## Point defects in crystals that contain oxygen: maximum atomic spin moment and maximum gap near the Fermi level

The table below lists the maximum atomic spin moment and maximum gap near the Fermi level of 9 point defects in crystals that contain oxygen, all calculated with optB88-vdW in SIESTA. For the crystal structures, a relaxation with another method, PBE, was done first.

```
crystal    crystal structure                                      defect  max. spin moment of an atom (μB)  max. gap near the Fermi level (eV)
ZnWO4                   P2/c                   V-doped, cell of 24 atoms                              0.15                               2.394
MgZnW2O8                  P2                   V-doped, cell of 48 atoms                              0.18                               2.659
Sc2TaNbO8                 P2           Cu interstitial, cell of 25 atoms                              0.32                               1.514
BaCuB2O5                  C2            O interstitial, cell of 28 atoms                              0.42                               3.136
MgZnGeO4                C2/m                                     6.25% N                              0.50                               1.668
ZrTi3O8                 C222  Ti vacancy (site 1 of 2), cell of 35 atoms                              0.63                               1.864
Zr3HfO8                P-4m2                Hf vacancy, cell of 47 atoms                              0.68                               3.306
GeO2                P4_2/mnm                   N-doped, cell of 24 atoms                              0.73                               0.696
TiO2                    Pnma                Ti vacancy, cell of 23 atoms                              0.80                               2.001
```

The maximum gap near the Fermi level is largest for the Hf vacancy in Zr3HfO8 (3.306 eV) and smallest for N-doped GeO2 (0.696 eV). I could not find any clear connection between the maximum gap near the Fermi level and the maximum atomic spin moment in these crystals.